Calculated band gaps for crystals that contain germanium

This table holds calculated values of the band gaps for 15 crystals that contain germanium. The calculations were done in GPAW 26.7.0 at the HSE06@PBE level. We take the crystal structures as relaxed earlier with rev-vdW-DF2. The mean atomic mass is not a calculated result. It follows directly from the chemical formula.

| crystal | band gap (eV) | mean atomic mass (u) |
|---|---|---|
| GeSnBi2Sb2Te8 (C2/m) | 0.421 | 133.8 |
| Ge2As2Te5 (P-3m1) | 0.526 | 103.7 |
| GeSnPI (Pmn2_1) | 1.305 | 87.3 |
| GePbS2 (Pmc2_1) | 1.576 | 86.0 |
| Ge8Te3Se4S (Pm) | 0.854 | 82.0 |
| GePbO2 (Pc) | 2.337 | 78.0 |
| TlGeF3 (P2_1/m) | 4.188 | 66.8 |
| GeSnPCl (Pmn2_1) | 1.333 | 64.4 |
| GeSnS2 (Pma2) | 1.139 | 63.9 |
| GeS (wurtzite) | 1.413 | 52.3 |
| GeO (Cmce) | 2.729 | 44.3 |
| GeO (Pbcm) | 3.172 | 44.3 |
| ZnGeO2 (P4/nmm) | 2.468 | 42.5 |
| Mg2GeSnO4 (Cm) | 1.921 | 38.0 |
| GeF2 (fluorite) | 5.244 | 36.9 |

The band gap ranges from 0.421 eV for GeSnBi2Sb2Te8 up to 5.244 eV for GeF2. There is a general tendency for the band gap to be smaller in crystals whose mean atomic mass is higher. An exception appears with TlGeF3 and Mg2GeSnO4. The band gap of TlGeF3 is larger (4.188 eV, against 1.921 eV for Mg2GeSnO4), even though TlGeF3 has the higher mean atomic mass (66.8 u, against 38.0 u). If we separate out the 3 crystals that contain tellurium, their band gap averages 0.600 eV. For the rest, the average is 2.402 eV.